Films with (0001) faces: surface energy and mean nearest-neighbour distance

The table lists 9 films with (0001) faces with their surface energy and mean nearest-neighbour distance. All values come from SevenNet-l3i5 calculations run in SevenNet 0.13.0.

| crystal | crystal structure | film | surface energy (J/m²) | mean nearest-neighbour distance (Å) |
|---|---|---|---|---|
| Co(0001) | hcp | 17.8 Å | 1.740 | 2.456 |
| TaGe2(0001) | P6_222 | 9.0 Å | 1.327 | 2.692 |
| Al3Cu2(0001) | P-3m1 | 5.0 Å | 1.270 | 2.532 |
| GaInO3(0001) | R-3 | 4.8 Å | 1.098 | 2.019 |
| MgTiO3(0001) | R-3 | 18.5 Å | 0.994 | 1.908 |
| AlGaO3(0001) | R-3 | 8.8 Å | 0.877 | 1.869 |
| Lu2O3(0001) | P-3m1 | 5.7 Å | 0.756 | 2.233 |
| GeO2(0001) | P3_121 | 13.4 Å | 0.473 | 1.757 |
| TiZnO3(0001) | R-3 | 9.4 Å | 0.464 | 1.905 |

Co(0001) has the highest surface energy here, 1.740 J/m². TiZnO3(0001) has the lowest, 0.464 J/m². Now compare the mean nearest-neighbour distance with the surface energy. Crystals whose mean nearest-neighbour distance is larger mostly have a higher surface energy too. This is a tendency, not a strict rule.

Lu2O3(0001) and MgTiO3(0001) break the pattern. The mean nearest-neighbour distance of Lu2O3(0001) is larger: 2.233 Å against 1.908 Å. But its surface energy is lower: 0.756 J/m² against 0.994 J/m². Look at the 6 crystals that contain oxygen. On average their surface energy is 0.777 J/m². For the rest it is 1.446 J/m². MgTiO3(0001) and TiZnO3(0001) almost match in mean nearest-neighbour distance: 1.908 Å against 1.905 Å. In surface energy they differ clearly: 0.994 J/m² against 0.464 J/m².